This table holds calculated values of volume per atom and density for 16 crystals that contain tin. The calculations used SevenNet-0+D3(BJ) and were run in SevenNet. The mean atomic mass is not a result of the calculations. It follows directly from the formula.

```
crystal       structure  mean atomic mass (u)  volume per atom (Å³)  density (g/cm³)
BaSrZrSnO6        F-43m                  53.1                14.425            6.111
Be2SiSnN4           I-4                  27.6                 9.573            4.788
SnO2             P3_221                  50.2                15.798            5.280
SiGe2SnO8          Imm2                  35.0                 9.841            5.906
SnO2             rutile                  50.2                12.388            6.734
HfSnO4             Cmmm                  60.2                12.464            8.020
NaLaSn2O6         Fm-3m                  49.5                13.274            6.196
Mg4SiGe2SnN8         P1                  31.3                12.000            4.336
Si2SnO6              C2                  30.1                14.075            3.551
PtSnS4             P2/m                  73.7                19.521            6.267
Sr2TiSnO6         Fm-3m                  43.8                12.829            5.667
Sn3Se4S2           C2/m                  81.8                24.070            5.643
Ru2SnSeS2            Pc                  77.3                17.357            7.398
HfZn2SnO6            R3                  52.4                11.673            7.453
HfTi2Ni3Sn3        Imm2                  89.6                17.510            8.498
Sn2SeS3          P2_1/m                  68.8                23.442            4.871
```

The volume per atom is largest for Sn3Se4S2 at 24.070 Å³ and smallest for Be2SiSnN4 at 9.573 Å³. The mean atomic mass and the volume per atom tend to move together. Where the mean atomic mass is higher, the volume per atom is mostly larger too. HfZn2SnO6 and Si2SnO6 go against this tendency. HfZn2SnO6 has the higher mean atomic mass (52.4 u against 30.1 u), yet its volume per atom, 11.673 Å³, is smaller than that of Si2SnO6, 14.075 Å³.